The values in the following table, the formation energy and mean nearest-neighbour distance of 8 crystals that contain tungsten, were obtained from optB88-vdW calculations in VASP 6.6.1.

| crystal | structure | formation energy (eV/atom) | mean nearest-neighbour distance (Å) |
|---|---|---|---|
| TaWN2 | P4/mmm | -0.46 | 2.20 |
| TaWMoN3 | R3 | -0.72 | 2.20 |
| CoW4P | P4/mcc | -0.07 | 2.51 |
| NbAl2W5 | P-4m2 | -0.11 | 2.58 |
| TaAl2W5 | P-4m2 | -0.10 | 2.59 |
| TaW2Si3Ge3 | I4mm | -0.05 | 2.68 |
| HfW2Si3Ge3 | I4mm | -0.07 | 2.69 |
| W2Mo | I4/mmm | 0.00 | 2.75 |

On the whole, the formation energy is higher where the mean nearest-neighbour distance is larger, although the rule is not strict. One exception is TaAl2W5, which has a larger mean nearest-neighbour distance than CoW4P (2.59 Å against 2.51 Å) but a lower formation energy (-0.10 eV/atom against -0.07 eV/atom).